**Data set of crystals of space group R-3m that contain tellurium with formation energy and mean nearest-neighbour distance**

With MACE-MPA-0 in MACE 0.3.16, the formation energy and mean nearest-neighbour distance were calculated for 6 crystals of space group R-3m that contain tellurium. The table collects the results.

<table>
<tr><th>crystal</th><th>formation energy (eV/atom)</th><th>mean nearest-neighbour distance (Å)</th></tr>
<tr><td>LaTlTe2</td><td>-1.189</td><td>3.32</td></tr>
<tr><td>PtTe</td><td>-0.395</td><td>2.63</td></tr>
<tr><td>Pb5Te2Se3</td><td>-0.512</td><td>3.16</td></tr>
<tr><td>Sn5Te2Se3</td><td>-0.382</td><td>3.07</td></tr>
<tr><td>Cd5Te2Se3</td><td>-0.404</td><td>2.92</td></tr>
<tr><td>Ge5Te2Se3</td><td>-0.166</td><td>2.87</td></tr>
</table>

The largest mean nearest-neighbour distance in the table belongs to LaTlTe2, at 3.32 Å, and the smallest to PtTe, at 2.63 Å. Sorting by formation energy brings out a trend: the mean nearest-neighbour distance is mostly smaller where the formation energy is higher, even if not in every case. Against this tendency, Sn5Te2Se3 has a higher formation energy than PtTe (-0.382 eV/atom against -0.395 eV/atom) but a larger mean nearest-neighbour distance (3.07 Å against 2.63 Å). The mean nearest-neighbour distance increases steadily down the group: Ge5Te2Se3 2.87 Å, Sn5Te2Se3 3.07 Å, Pb5Te2Se3 3.16 Å.